# Computed mean nearest-neighbour distance, Fermi velocity and formation energy, crystals of two elements

For 9 crystals of two elements, the table shows mean nearest-neighbour distance, Fermi velocity and formation energy. These are results of LDA calculations run in SIESTA.

| crystal | structure | mean nearest-neighbour distance (Å) | mean Fermi velocity (×10⁵ m/s) | formation energy (eV/atom) |
|---|---|---|---|---|
| NbS | P6_3/mmc | 2.378 | 3.78 | -0.81 |
| NiO2 | fluorite | 1.994 | 2.74 | -0.69 |
| ZrNi | Cmcm | 2.585 | 3.17 | -0.47 |
| Pt3W | I4/mmm | 2.723 | 4.33 | -0.29 |
| IrMo | WC type | 2.713 | 5.91 | -0.23 |
| CdAu | CsCl type | 2.849 | 15.73 | -0.21 |
| AuPt | WC type | 2.770 | 7.35 | 0.07 |
| PtIr | R-3m | 2.708 | 5.07 | 0.09 |
| MnSi | zinc blende | 2.266 | 3.84 | 0.97 |

The Fermi velocity ranges from 2.74 ×10⁵ m/s for NiO2 to 15.73 ×10⁵ m/s for CdAu. A higher Fermi velocity tends to go with a larger mean nearest-neighbour distance, though not in every case. MnSi goes against this. Its Fermi velocity is higher than that of ZrNi (3.84 ×10⁵ m/s against 3.17 ×10⁵ m/s), yet its mean nearest-neighbour distance is smaller (2.266 Å against 2.585 Å).